Survey of densities of states near the Fermi level across crystals that contain magnesium

The table below gives the densities of states near the Fermi level of 7 crystals that contain magnesium, calculated with LAK in VASP. Note on method: the structures were relaxed with LDA ahead of, and independently of, the calculations reported here. The column for mean atomic mass follows from each formula alone and is independent of the calculations.

```
crystal       structure  mean atomic mass (u)  DOS within 0.2 eV of the Fermi level (states/eV per atom)
MgSc7             P-6m2                    42                                                        1.7
LaMgSi           I4_1md                    64                                                        0.7
Mg3Zr3Tl2          Amm2                    94                                                        0.7
Mg3Hf3Tl2          Amm2                   127                                                        0.5
Mg2Ni      antifluorite                    36                                                        0.4
Mg2SnPBr3        P4/mmm                    63                                                        0.1
Mg2PbPBr3        P4/mmm                    75                                                        0.1
```

There is no evident trend linking the density of states near the Fermi level to the mean atomic mass across these entries.